The following entries cover 10 crystals with the rock-salt structure. Their density and mean nearest-neighbour distance are calculated values, obtained with rev-vdW-DF2 in Quantum ESPRESSO 7.5. Unlike the other columns, the mean atomic mass comes from the formula rather than from the calculations.

```
crystal,density (g/cm³),mean atomic mass (u),mean nearest-neighbour distance (Å)
HgI,8.08,163.7,3.23
HgF,10.20,109.8,2.61
GeTe,6.20,100.1,2.99
SnSe,6.01,98.8,3.01
GaTe,6.47,98.7,2.94
TaC,14.43,96.5,2.23
NbN,8.28,53.5,2.21
GeS,4.40,52.3,2.70
HBr,4.70,40.5,2.43
VN,6.25,32.5,2.05
```

A larger mean nearest-neighbour distance generally goes with a higher mean atomic mass in this table, with some exceptions. Compared with HgF, SnSe has the larger mean nearest-neighbour distance (3.01 Å against 2.61 Å) and yet the lower mean atomic mass (98.8 u against 109.8 u). The mean nearest-neighbour distance ranges from 2.05 Å for VN to 3.23 Å for HgI.